Films that contain copper, with calculated work function and density of states near the Fermi level

Calculations with BLYP in SIESTA 5.4.2 gave the work function and density of states near the Fermi level shown here. The table contains 7 films that contain copper. The crystal structures had been relaxed with PBEsol before these calculations.

| crystal | crystal structure | film | work function (eV) | DOS within 0.2 eV of the Fermi level (states/eV per atom) |
|---|---|---|---|---|
| CoCu3(110) | Pmmm | 4.1 Å | 4.564 | 1.0 |
| NiCu2Pt(010) | Cm | 4.0 Å | 4.160 | 0.9 |
| CuPt(10-10) | R-3m | 3.9 Å | 5.018 | 0.8 |
| Cu2AgSn(001) | Cmcm | 4.4 Å | 3.990 | 0.5 |
| Al5Cu3Ru2(110) | C2/m | 7.9 Å | 3.915 | 0.4 |
| MgAl2Cu(001) | Cmcm | 14.1 Å | 3.725 | 0.4 |
| CoCuSi4(11-20) | R-3m | 7.7 Å | 4.110 | 0.3 |

The highest density of states near the Fermi level in the table belongs to CoCu3(110), at 1.0 states/eV per atom. The lowest belongs to CoCuSi4(11-20), at 0.3 states/eV per atom. As a rule, a larger work function comes with a higher density of states near the Fermi level. The trend is clear but not strict. CoCuSi4(11-20) and Al5Cu3Ru2(110) form an exception. The work function of CoCuSi4(11-20) is 4.110 eV, against 3.915 eV for Al5Cu3Ru2(110). The density of states near the Fermi level of CoCuSi4(11-20) is 0.3 states/eV per atom, which is lower than the 0.4 states/eV per atom of Al5Cu3Ru2(110). The work function is almost equal for NiCu2Pt(010) (4.160 eV) and CoCuSi4(11-20) (4.110 eV). The density of states near the Fermi level is 0.9 states/eV per atom for NiCu2Pt(010) and 0.3 states/eV per atom for CoCuSi4(11-20).